# Point defects in crystals that contain arsenic compared by outward shift of the neighbours and maximum shift of a host atom

Calculations with PBEsol in VASP 6.6.1 supplied the outward shift of the neighbours and maximum shift of a host atom for the 12 point defects in crystals that contain arsenic listed here.

```
crystal      crystal structure                                                       defect  mean outward shift of neighbours (Å)  max. shift of a host atom (Å)
Ga3B4As7                   R3m             Ga-on-B antisite (site 3 of 4), cell of 42 atoms                                  0.25                          0.364
GaInAsN                   P3m1                          In-on-Ga antisite, cell of 36 atoms                                  0.21                          0.215
AlAs               zinc blende                          As-on-Al antisite, cell of 32 atoms                                  0.13                          0.132
Al3GaSbAs2P                 Pm                           Ga-on-P antisite, cell of 32 atoms                                  0.05                          0.201
BaSrAl2As2                  Pm                   Al vacancy (site 1 of 2), cell of 23 atoms                                  0.04                          0.409
Nb2AsP                      Cc                    P vacancy (site 1 of 2), cell of 31 atoms                                  0.01                          0.045
Ga2In4As3P3                 Cm  Ga-on-As antisite (next to 3 Ga and 1 In), cell of 24 atoms                                  0.00                          0.086
Al4GaAs5                   I-4         As vacancy (next to 3 Al and 1 Ga), cell of 29 atoms                                 -0.30                          0.439
Al6Sb3As2P                P3m1                   Sb vacancy (site 2 of 3), cell of 47 atoms                                 -0.34                          0.475
Al7Sb2As2P3                R3m                   As vacancy (site 2 of 2), cell of 55 atoms                                 -0.38                          0.568
Ga2SbAs                  P-4m2                                 Sb vacancy, cell of 31 atoms                                 -0.51                          0.704
GaIn2SbAs2                P3m1                   In vacancy (site 4 of 4), cell of 35 atoms                                 -0.54                          0.623
```

A larger outward shift of the neighbours usually goes along with a smaller maximum shift of a host atom, although the pattern is not strict. The trend fails for the Ga-on-B antisite in Ga3B4As7 against the P vacancy in Nb2AsP: the Ga-on-B antisite in Ga3B4As7 leads in outward shift of the neighbours (0.25 Å against 0.01 Å), but its maximum shift of a host atom is larger (0.364 Å against 0.045 Å). The In-on-Ga antisite in GaInAsN and the Ga-on-As antisite in Ga2In4As3P3 form another exception: the In-on-Ga antisite in GaInAsN has the larger outward shift of the neighbours (0.21 Å against 0.00 Å), yet its maximum shift of a host atom of 0.215 Å is larger than the 0.086 Å of the Ga-on-As antisite in Ga2In4As3P3. The 5 crystals that contain antimony have a mean outward shift of the neighbours of -0.34 Å, the others one of 0.05 Å.